## Table of effective hole mass, density, effective electron mass and mean nearest-neighbour distance for crystals that contain indium

Calculated quantities: effective hole mass, density, effective electron mass and mean nearest-neighbour distance. Set: 13 crystals that contain indium. Method: PBE. Program: unnamed code.

| crystal | hole mass (mₑ) | density (g/cm³) | electron mass (mₑ) | mean nearest-neighbour distance (Å) |
|---|---|---|---|---|
| Sc2Ga2InN5 (Cm) | 0.501 | 6.124 | 0.20 | 2.13 |
| YAl3In2N6 (P3m1) | 0.648 | 6.078 | 0.41 | 2.19 |
| Y2Sc3AlIn2N8 (Pmm2) | 0.469 | 5.712 | 0.34 | 2.26 |
| ScIn2N3 (Cmc2_1) | 1.448 | 5.646 | 0.23 | 2.14 |
| ScAlGa2In2N6 (Cm) | 0.714 | 5.429 | 0.17 | 2.00 |
| Sc3InN4 (Pm-3m) | 0.554 | 5.332 | 0.31 | 2.28 |
| Al2GaInN4 (Cm) | 0.635 | 5.019 | 0.19 | 1.94 |
| Ga4In2As3P3 (Cm) | 0.095 | 4.768 | 0.04 | 2.45 |
| Y2Sc3InN6 (Pm) | 0.397 | 4.707 | 0.50 | 2.16 |
| Al5Ga4In3As12 (P1) | 0.129 | 4.599 | 0.05 | 2.50 |
| AlGaIn3P5 (Pm) | 0.188 | 4.106 | 0.09 | 2.45 |
| AlGa2In3P6 (Cm) | 0.217 | 4.096 | 0.10 | 2.43 |
| Al5InSbAs3P2 (P1) | 0.270 | 3.727 | 0.14 | 2.46 |

Mean nearest-neighbour distance and effective hole mass tend to move in opposite directions in this table. Compare YAl3In2N6 (mean nearest-neighbour distance 2.19 Å, effective hole mass 0.648 mₑ) with Sc2Ga2InN5 (mean nearest-neighbour distance 2.13 Å, effective hole mass 0.501 mₑ). Here the crystal with the larger mean nearest-neighbour distance has the larger effective hole mass. Another exception occurs for ScIn2N3 relative to Al2GaInN4. Mean nearest-neighbour distance: 2.14 Å for ScIn2N3, 1.94 Å for Al2GaInN4, so the mean nearest-neighbour distance of ScIn2N3 is larger. Effective hole mass: 1.448 mₑ for ScIn2N3, 0.635 mₑ for Al2GaInN4, so the effective hole mass of ScIn2N3 is larger. A close match in mean nearest-neighbour distance between Sc2Ga2InN5 and ScIn2N3 (2.13 Å, 2.14 Å) is accompanied by a clear difference in effective hole mass (0.501 mₑ, 1.448 mₑ). Of all entries, Al5Ga4In3As12 has the largest mean nearest-neighbour distance, 2.50 Å, and Al2GaInN4 the smallest, 1.94 Å. The calculations leave open whether every crystal here can be made. Several may exist only on paper.